The table below lists the elastic constant C13, lattice parameter a and longitudinal speed of sound of 18 crystals of space group I4/mcm, which I calculated with MACE-MPA-0 in MACE.

| crystal | C13 (GPa) | a (Å) | longitudinal speed of sound (km/s) |
|---|---|---|---|
| CsInS2 | 3.1 | 8.52 | 2.94 |
| KInS2 | 4.2 | 7.94 | 3.53 |
| RbInS2 | 4.4 | 8.18 | 3.14 |
| InTlTe2 | 12.1 | 8.73 | 2.25 |
| Ba4NaBi3O | 17.9 | 8.82 | 2.69 |
| Ba5Si3 | 20.7 | 8.51 | 3.18 |
| In2Ni | 40.8 | 6.42 | 3.74 |
| Ba3GaO5 | 46.9 | 7.42 | 3.95 |
| Th2Cu | 49.2 | 7.33 | 2.91 |
| Ba3AlO5 | 49.7 | 7.40 | 4.08 |
| Ga2Ge | 50.4 | 6.19 | 3.25 |
| Th2Pd | 59.5 | 7.32 | 3.11 |
| Th2GaH4 | 59.7 | 7.54 | 4.28 |
| Ca3TiO5 | 63.2 | 6.61 | 6.45 |
| Th2InH4 | 64.8 | 7.73 | 4.24 |
| Nb2Ni | 144.7 | 6.22 | 5.53 |
| NiMo2 | 197.1 | 5.94 | 5.45 |
| CuIr2 | 238.7 | 6.09 | 4.43 |

As a rough rule, the higher the elastic constant C13, the higher the longitudinal speed of sound, with some exceptions. Compare Th2Cu and KInS2. The elastic constant C13 is 49.2 GPa for Th2Cu and 4.2 GPa for KInS2, the longitudinal speed of sound 2.91 km/s and 3.53 km/s. Here the crystal with the higher elastic constant C13 has the lower longitudinal speed of sound, contrary to the trend. The mean longitudinal speed of sound is 4.91 km/s for the 3 crystals that contain nickel and 3.63 km/s for all others.